# Computed maximum zone-centre phonon frequency without LO shift and mean nearest-neighbour distance of crystals of four elements

This table holds 14 crystals of four elements. Its columns give the maximum zone-centre phonon frequency without LO shift and mean nearest-neighbour distance. All values came from MACE-MPA-0 calculations in MACE 0.3.16.

```
crystal      structure  max. phonon at Γ, no LO shift (cm⁻¹)  mean nearest-neighbour distance (Å)
InAgW2O8           I-4                                 842.5                                 1.93
ZrTi2SnO8        P-4m2                                 680.7                                 1.98
Fe2Co2Au3Pt       P4mm                                 200.9                                 2.59
Si3Ge3SnC           Cm                                 526.5                                 2.15
TaNbAg2O6         P4/m                                 828.0                                 2.12
Lu2ScTiO6         I4/m                                 748.8                                 2.04
InSb3Se2O4        Amm2                                 474.0                                 2.38
ZrHf2NiSi4          Pm                                 397.7                                 2.48
ZrHf4C2N3         Imm2                                 545.3                                 2.26
LaVPb2O6          Pmm2                                 901.4                                 2.04
YAlRu3Si      P6_3/mmc                                 365.6                                 2.58
Y3Ti2AlO9        P-3m1                                 801.6                                 2.04
KZr2BiO6          C2/m                                 736.1                                 2.12
Pt3PO4F3            R3                                 941.4                                 1.82
```

We saw a tendency in the table. Where the mean nearest-neighbour distance was larger, the maximum zone-centre phonon frequency without LO shift was mostly lower. TaNbAg2O6 went against this. Its mean nearest-neighbour distance was larger than that of ZrTi2SnO8 (2.12 Å against 1.98 Å). Yet its maximum zone-centre phonon frequency without LO shift was higher: 828.0 cm⁻¹ against 680.7 cm⁻¹. By mean nearest-neighbour distance, Si3Ge3SnC and TaNbAg2O6 were almost twins, with 2.15 Å and 2.12 Å. By maximum zone-centre phonon frequency without LO shift they were not, with 526.5 cm⁻¹ and 828.0 cm⁻¹. Of all the crystals, Fe2Co2Au3Pt reached the largest mean nearest-neighbour distance: 2.59 Å. Pt3PO4F3 had the smallest mean nearest-neighbour distance: 1.82 Å.